This table covers 11 crystals that contain barium. For each crystal it gives longitudinal speed of sound, elastic constant C11 and Young's modulus. The values come from SevenNet-l3i5 calculations run in SevenNet.

| crystal | structure | longitudinal speed of sound (km/s) | C11 (GPa) | Young's modulus (GPa) |
|---|---|---|---|---|
| Ba2SrZr2Nb2O12 | R-3m | 7.2 | 275.1 | 228 |
| Ba2ZrHfO6 | P4/mmm | 6.3 | 298.2 | 232 |
| Ba2TaAlO6 | P4/mmm | 6.2 | 291.1 | 240 |
| Ba2RuSnO6 | Fm-3m | 5.9 | 242.2 | 181 |
| BaSrTi2S6 | P4/mmm | 5.7 | 136.5 | 84 |
| BaSc4Si3 | P4/mmm | 5.4 | 94.9 | 70 |
| Ba2TaCoO6 | P4/mmm | 5.3 | 243.8 | 170 |
| Ba3HfO5 | I4/mcm | 3.9 | 90.7 | 74 |
| BaTiSe3 | P3m1 | 3.5 | 59.8 | 27 |
| Ba2CoNiTe4 | P4mm | 2.9 | 62.9 | 34 |
| Ba2CuSe3 | P-6 | 2.7 | 32.5 | 7 |

- For Ba2ZrHfO6, the elastic constant C11 is 298.2 GPa. No other crystal in the table reaches this value. At the other end, Ba2CuSe3 has the lowest elastic constant C11, 32.5 GPa.
- In this table, a higher Young's modulus tends to go with a higher elastic constant C11. The tendency has exceptions.
- Compare Ba2TaAlO6 with Ba2ZrHfO6. The Young's modulus is 240 GPa for Ba2TaAlO6 and 232 GPa for Ba2ZrHfO6, so it is higher for Ba2TaAlO6. The elastic constant C11 is 291.1 GPa for Ba2TaAlO6 and 298.2 GPa for Ba2ZrHfO6, which is lower for Ba2TaAlO6.
- Averaged over the 6 crystals that contain oxygen, the elastic constant C11 is 240.2 GPa. Averaged over the others, it is 77.3 GPa.